For 10 crystals that contain niobium, the formation energy and mean nearest-neighbour distance were calculated with PET-MAD-S 1.6, using UPET, and the results are collected in the following table.

| crystal | structure | formation energy (eV/atom) | mean nearest-neighbour distance (Å) |
|---|---|---|---|
| TiNb5N6 | R32 | −1.4457 | 2.1894 |
| Hf2Nb3CN4 | Cm | −1.4045 | 2.1919 |
| Hf2NbC2N | P3m1 | −1.2381 | 2.2528 |
| TiNbB2 | Pmn2_1 | −0.9194 | 2.1088 |
| TaNbCN | P3 | −0.8189 | 2.1046 |
| NbMo2N3 | P6_322 | −0.7417 | 2.1919 |
| NbVMoSi6 | P2 | −0.4552 | 2.5042 |
| NbWCN | P3m1 | −0.4276 | 2.1981 |
| Na4NbSbAs4 | I222 | −0.4190 | 2.6856 |
| TaNbPd2 | Pmma | −0.3580 | 2.7065 |

The formation energy is highest for TaNbPd2, at −0.3580 eV/atom, and lowest for TiNb5N6, at −1.4457 eV/atom. The table shows a broad tendency for the mean nearest-neighbour distance to follow the formation energy: where the formation energy is higher, the mean nearest-neighbour distance is usually larger too. TaNbCN departs from this tendency. Its formation energy is higher than that of Hf2Nb3CN4 (−0.8189 eV/atom against −1.4045 eV/atom), yet its mean nearest-neighbour distance is smaller (2.1046 Å against 2.1919 Å).